**Calculated distance to the site's neighbours, substitution energy and change in volume per atom of fluorine-doped crystals that contain oxygen**

Below are the distance to the site's neighbours, substitution energy and change in volume per atom of 13 fluorine-doped crystals that contain oxygen. All values come from calculations with SevenNet-l3i5 in SevenNet.

```
crystal	crystal structure	defect	mean distance to neighbours (Å)	substitution energy (eV)	change in volume (%)
IrO2	Pa-3	F-doped, cell of 24 atoms	2.09	-0.30	1.092
RuO2	rutile	F-doped, cell of 24 atoms	2.10	-0.73	0.699
In2CdO4	spinel	F-doped, cell of 28 atoms	2.39	-0.79	1.356
ThO2	I4/mmm	F-doped, −2% biaxial strain in the (001) plane, cell of 24 atoms	2.46	0.63	0.808
Sr3Ti2SnO9	P4/mmm	F-doped, cell of 30 atoms	2.21	-0.53	1.644
CsO2	I4/mmm	F-doped, −2% biaxial strain in the (001) plane, cell of 24 atoms	1.59	-0.72	0.972
SrTiO3	P4/mbm	F-doped, cell of 30 atoms	2.13	-0.64	0.749
Ba2IrO4	I4/mmm	F-doped, cell of 35 atoms	2.33	-1.55	0.666
LiGaO2	R-3m	F-doped, cell of 28 atoms	2.21	0.09	3.164
La5Sn3O	I4/mcm	F-doped, cell of 36 atoms	2.54	0.50	0.066
LiTaO3	Cmcm	F-doped, cell of 30 atoms	2.13	-0.23	1.378
Sr2PdO3	Immm	F-doped, cell of 30 atoms	2.37	-1.51	1.017
Zn4SO3	P-43m	F-doped, cell of 32 atoms	2.31	-0.92	1.692
```

The change in volume per atom ranges from 0.066 % for F-doped La5Sn3O to 3.164 % for F-doped LiGaO2. Sorting the crystals by distance to the site's neighbours leaves the change in volume per atom without any clear order, so the two appear unrelated in this set.